Here are 9 crystals that contain sulfur with their electronic permittivity, volume per atom and maximum zone-centre phonon frequency without LO shift. These values come from r2SCAN+D4 calculations run in the unnamed plane-wave code. Unlike the other columns, the mean atomic mass is simply worked out from the formula.

| crystal | mean atomic mass (u) | electronic relative permittivity | volume per atom (Å³) | max. phonon at Γ, no LO shift (cm⁻¹) |
|---|---|---|---|---|
| BaSrCu2S2F2 (P4mm) | 56.8 | 5.0 | 17.673 | 314 |
| La4TeSO4 (Cmmm) | 77.9 | 5.7 | 21.024 | 542 |
| ZnS (P6_3mc) | 48.7 | 5.4 | 19.354 | 345 |
| Zn4SeS3 (P-43m) | 54.6 | 5.7 | 20.095 | 317 |
| Cd4SeS3 (P-43m) | 78.1 | 5.8 | 25.915 | 281 |
| Be2InCuS4 (I-42m) | 40.6 | 6.1 | 17.423 | 554 |
| MgZnCd2S4 (Pm) | 55.3 | 4.9 | 22.949 | 344 |
| ZnCd2S3 (Imm2) | 64.4 | 5.5 | 23.012 | 319 |
| LiAlS2 (P6_3/mmc) | 24.5 | 4.6 | 19.268 | 682 |

As a rough rule, crystals with a higher mean atomic mass here tend to have a lower maximum zone-centre phonon frequency without LO shift, though not in every case. La4TeSO4 and Zn4SeS3 go against the trend. The mean atomic mass is higher for La4TeSO4 (77.9 u versus 54.6 u), but the maximum zone-centre phonon frequency without LO shift of La4TeSO4 (542 cm⁻¹) is higher than that of Zn4SeS3 (317 cm⁻¹). The 3 crystals that contain cadmium have a mean maximum zone-centre phonon frequency without LO shift of 315 cm⁻¹, and the rest have a mean of 459 cm⁻¹. In this set, LiAlS2 has the highest maximum zone-centre phonon frequency without LO shift, 682 cm⁻¹, and Cd4SeS3 the lowest, 281 cm⁻¹.